**Maximum atomic spin moments of crystals of space group P-3m1**

For 11 crystals of space group P-3m1, the maximum atomic spin moments were calculated with LDA using GPAW, and the results are collected in the table below. The geometries come from an earlier relaxation with PBE+D3(BJ). The mean atomic mass is not a result of the calculations. It follows directly from the chemical formula.

```
crystal    max. spin moment of an atom (μB)  mean atomic mass (u)
VPtSe2S2                               1.23                  78.0
HfVSe2S2                               1.07                  75.2
Ti2VSnSe8                              1.06                  74.8
VReS4                                  0.00                  60.9
ZrVSe2S2                               1.07                  60.7
HfVS4                                  0.94                  59.6
VSnS4                                  0.99                  49.6
V3Se2S4                                0.00                  48.8
ZrVS4                                  0.97                  45.1
TiAl2PbO6                              0.00                  40.5
TiVS4                                  0.00                  37.8
```

The maximum atomic spin moment and the mean atomic mass broadly move together. A crystal with a larger maximum atomic spin moment will usually have a higher mean atomic mass, though not always. Compare ZrVS4 with VReS4: ZrVS4 has the larger maximum atomic spin moment (0.97 μB against 0.00 μB) but the lower mean atomic mass (45.1 u against 60.9 u).